## Density and mean nearest-neighbour distance for a set of crystals of two elements

In this exercise we work with 8 crystals of two elements, whose density and mean nearest-neighbour distance were computed at the PBEsol+D3(BJ)-ATM level in the unnamed plane-wave code.

| crystal | structure | density (g/cm³) | mean nearest-neighbour distance (Å) |
|---|---|---|---|
| TaSe2 | P6_3/mmc | 9.23 | 2.570 |
| TaS2 | fluorite | 7.86 | 2.562 |
| RhRu | P4/mmm | 12.84 | 2.641 |
| GaN | zinc blende | 6.20 | 1.939 |
| Rh3Ru | Cu3Au type | 12.87 | 2.654 |
| TaS2 | P6_3/mmc | 7.54 | 2.447 |
| MgCl2 | rutile | 2.51 | 2.465 |
| SiGe3 | R3m | 4.74 | 2.395 |

Of all entries, Rh3Ru shows the largest mean nearest-neighbour distance (2.654 Å), while GaN shows the smallest (1.939 Å). Mean nearest-neighbour distance and density tend to move together here, a larger mean nearest-neighbour distance mostly coming with a higher density. MgCl2 runs against this trend. Its mean nearest-neighbour distance is larger than that of GaN (2.465 Å against 1.939 Å), yet its density is lower (2.51 g/cm³ against 6.20 g/cm³). Similar mean nearest-neighbour distance does not guarantee similar density, as TaS2 (P6_3/mmc) (2.447 Å, 7.54 g/cm³) and MgCl2 (2.465 Å, 2.51 g/cm³) show.